# Density and lattice parameter a for a set of crystals with the cubic Laves structure

For 15 crystals with the cubic Laves structure we computed the density and lattice parameter a at the CHGNet 0.3.0 level in the chgnet package. The results are given in the following table. Unlike the other columns, the mean atomic mass is simply worked out from the formula.

| crystal | density (g/cm³) | mean atomic mass (u) | a (Å) |
|---|---|---|---|
| CaAl2 | 2.43 | 31.35 | 8.01 |
| LaAl2 | 4.75 | 64.29 | 8.14 |
| DyAl2 | 5.91 | 72.15 | 7.87 |
| YFe2 | 6.89 | 66.87 | 7.28 |
| YCo2 | 7.48 | 68.92 | 7.16 |
| TiCo2 | 7.53 | 55.24 | 6.64 |
| ZrCo2 | 8.43 | 69.70 | 6.91 |
| YRh2 | 9.01 | 98.24 | 7.57 |
| LuCo2 | 11.17 | 97.61 | 7.04 |
| HfCo2 | 12.16 | 98.79 | 6.87 |
| NaPt2 | 12.30 | 137.72 | 7.64 |
| CaPt2 | 12.39 | 143.41 | 7.73 |
| LiPt2 | 12.75 | 132.37 | 7.45 |
| TaCo2 | 13.00 | 99.61 | 6.73 |
| YPt2 | 13.91 | 159.69 | 7.71 |

The density and the mean atomic mass mostly move together here. A crystal with a higher density usually also has a higher mean atomic mass. The trend does not hold for TiCo2 and DyAl2. The density is 7.53 g/cm³ for TiCo2 and 5.91 g/cm³ for DyAl2, while the mean atomic mass is 55.24 u for TiCo2, which is lower than the 72.15 u of DyAl2. DyAl2 has the heavier atoms but still the lower density, since they are spread over 20.279 Å³ per atom, compared with 12.185 Å³ in TiCo2. For the density, the range runs from 2.43 g/cm³ for CaAl2 up to 13.91 g/cm³ for YPt2. Among the 3 crystals that contain aluminium, the mean density comes to 4.36 g/cm³. The other crystals reach a mean of 10.59 g/cm³. Going down the group in the series TiCo2 7.53 g/cm³, ZrCo2 8.43 g/cm³, HfCo2 12.16 g/cm³, the density increases at every step.